# Crystals that contain nickel: volume per atom, elastic constant C44 and elastic constant C12

For 7 crystals that contain nickel, the volume per atom, elastic constant C44 and elastic constant C12 were calculated with PET-OMat-S in UPET and collected in the table below.

```
crystal	structure	volume per atom (Å³)	C44 (GPa)	C12 (GPa)
NbNiSi	half-Heusler	15.2	58.42	143.3
AlNiAg2	F-43m	15.1	34.32	118.8
AlNiAg	I4mm	14.1	68.38	114.8
FeNi3Pt4	P4mm	13.3	105.78	126.9
NiCu2Ag	P-3m1	13.1	37.29	117.2
FeCoNiPt	R3m	12.6	1.80	128.5
LuFeNiO4	R3m	12.3	67.21	138.4
```

The volume per atom was largest for NbNiSi and smallest for LuFeNiO4, with values of 15.2 Å³ and 12.3 Å³. In this set, the volume per atom did not follow the elastic constant C12 in any clear way.